### Results for crystals that contain gallium: band gap and maximum atomic spin moment

Here we turn to 6 crystals that contain gallium. Their band gap and maximum atomic spin moment, as listed in the table, come from calculations with PBE+U performed in GPAW. For the structures themselves, a prior relaxation with PBEsol was used. As for the mean atomic mass, it follows from the formula alone and is not a product of the calculations.

| crystal | structure | mean atomic mass (u) | band gap (eV) | max. spin moment of an atom (μB) |
|---|---|---|---|---|
| GaCuSn2O6 | Pmm2 | 46.7 | 0.000 | 0.14 |
| VGaSe4 | Cmmm | 72.8 | 0.000 | 1.69 |
| LaGa2FeO6 | I-42m | 43.0 | 1.475 | 4.14 |
| V2MnGaO6 | R3 | 32.3 | 0.000 | 4.23 |
| GaFe3O6 | R3 | 33.3 | 0.653 | 4.25 |
| TaGaCu4O8 | I-4m2 | 45.2 | 1.693 | 0.73 |

The table shows a general tendency for the maximum atomic spin moment to decrease with increasing mean atomic mass, even if individual crystals depart from it. The tendency is not without exceptions. Thus VGaSe4 has a higher mean atomic mass than GaCuSn2O6 (72.8 u against 46.7 u), yet its maximum atomic spin moment is larger: 1.69 μB compared with 0.14 μB.